A table of lattice parameter c, c-axis phonon-limited resistivity at 300 K and minimum optical phonon frequency for crystals of the WC type

The table below lists the lattice parameter c, c-axis phonon-limited resistivity at 300 K and minimum optical phonon frequency of 10 crystals of the WC type, all calculated with r2SCAN in the unnamed code.

| crystal | c (Å) | c-axis phonon-limited resistivity at 300 K (μΩ cm) | min. optical phonon at Γ (cm⁻¹) |
|---|---|---|---|
| AgPt | 4.7846 | 4.6 | 60 |
| InAg | 4.5887 | 13.4 | 72 |
| GaAg | 4.3986 | 11.7 | 78 |
| CdPd | 4.3812 | 4.6 | 101 |
| CuRu | 4.3257 | 20.8 | 122 |
| CuIr | 4.2884 | 37.6 | 104 |
| CuPt | 4.2838 | 7.5 | 95 |
| LiPd | 4.1281 | 9.6 | 190 |
| AlCu | 4.0291 | 6.5 | 182 |
| AlRu | 3.8653 | 1.5 | 235 |

Within this table, the lattice parameter c and the c-axis phonon-limited resistivity at 300 K show no clear relation to each other. For the 4 crystals that contain copper, the mean c-axis phonon-limited resistivity at 300 K comes to 18.1 μΩ cm, and for the rest it comes to 7.6 μΩ cm.